For 15 films with (101) faces I calculated surface energy and minimum direct gap with r2SCAN. The runs were done in GPAW, and the results are in the table.

```
crystal        crystal structure    film  surface energy (J/m²)  minimum direct gap (eV)
PtS(101)                P4_2/mmc  18.1 Å                   0.91                     0.68
Bi2TeO2(101)              I4/mmm  11.4 Å                   0.41                     1.10
ZnGa2S4(101)               I-42m   4.7 Å                   0.64                     2.57
InTlTe2(101)              I4/mcm  10.9 Å                   0.36                     1.39
Cu2HgI4(101)               I-42m   5.4 Å                   0.11                     1.56
GeO2(101)                 rutile   9.7 Å                   1.84                     2.21
Bi2SeO2(101)              I4/mmm  11.1 Å                   0.42                     1.87
TlS(101)                  I4/mcm   5.1 Å                   0.23                     1.75
NaMgSb(101)               P4/nmm  11.8 Å                   0.69                     0.94
Hf2N2O(101)               I4/mmm  11.2 Å                   1.17                     3.16
RbInTe2(101)              I4/mcm   5.6 Å                   0.14                     2.38
MgF2(101)                 rutile   5.2 Å                   0.85                     7.05
TlSe(101)                 I4/mcm   5.4 Å                   0.22                     1.17
Na4SeS(101)               P4/mmm  11.5 Å                   0.28                     2.77
ZnIn2Se4(101)              I-42m  15.3 Å                   0.51                     1.31
```

I see no consistent connection between surface energy and minimum direct gap in these data. Splitting the table, the 4 crystals that contain oxygen average 0.96 J/m² in surface energy, against 0.45 J/m² for all others.